### Computed ionisation energy and minimum direct gap of sheets that contain tellurium

We calculated the ionisation energy and minimum direct gap of 19 sheets that contain tellurium with PBE+D3(BJ). The calculations were run in VASP, and the results are collected in the table below.

| crystal | form | ionisation energy (eV) | minimum direct gap (eV) |
|---|---|---|---|
| InTeI | single layer | 5.7 | 1.5 |
| WTeSe | 4 layers | 4.1 | 1.4 |
| InTe | turned 180°, Te over Te | 5.2 | 1.2 |
| MoTe2 | single layer | 4.8 | 1.2 |
| PtTe2 | single layer | 4.7 | 1.2 |
| Sc2Te2Se | single layer | 5.1 | 1.1 |
| Sc2Te3 | 3 layers | 5.1 | 1.0 |
| SbAsTe2S | single layer | 4.8 | 0.9 |
| MoTe4Br | 2 layers | 4.9 | 0.9 |
| Sb4Te5Se | single layer | 4.9 | 0.9 |
| Bi2SbAsTe5Se | single layer | 5.0 | 0.8 |
| Bi2Te2Se | parallel, Te over Bi | 5.1 | 0.7 |
| BiSbTeSe2 | parallel, Se over Te | 5.3 | 0.6 |
| ZnPTe3 | single layer | 4.8 | 0.6 |
| As2Te3 | 4 layers | 4.7 | 0.5 |
| Bi2Te2S | 3 layers | 5.0 | 0.4 |
| Bi4Te3S3 | 2 layers | 5.1 | 0.4 |
| InCuTe2 | 3 layers | 4.3 | 0.3 |
| NaSbTeSe | 2 layers | 4.7 | 0.2 |

Sorting the table by the minimum direct gap leaves the ionisation energy without any clear pattern. For the 5 crystals that contain bismuth, the mean minimum direct gap comes to 0.6 eV. The remaining crystals give a mean of 0.9 eV. Of the crystals listed, InTeI has the largest minimum direct gap, at 1.5 eV, and NaSbTeSe has the smallest minimum direct gap, at 0.2 eV.